The values of minimum direct gaps shown here for 14 crystals of space group P2/m were obtained from calculations with LDA, run in GPAW 26.7.0. All crystals were first relaxed with rev-vdW-DF2, and the calculations were then performed on the relaxed structures. The mean atomic mass in the table comes from the formula of each crystal rather than from the calculations.

```
crystal     mean atomic mass (u)  minimum direct gap (eV)
ZrPtS4                      69.1                    0.720
ZnCdBr4                     82.9                    2.655
SnPbI4                     138.9                    1.772
CdPbBr4                    106.5                    2.890
MgZnBr4                     68.2                    3.046
SnPbBr4                    107.6                    1.939
PtSnS4                      73.7                    1.106
TiPtS4                      61.9                    0.418
PtSnSe2S2                   89.3                    0.461
HfPtS4                      83.6                    0.799
SnPbCl4                     78.0                    2.340
W2SeS3                      90.5                    1.357
GeSnSb4Te8                 121.4                    0.175
CaZnBr4                     70.8                    2.632
```

Sorting the crystals by minimum direct gap does not bring any clear order into their mean atomic masses.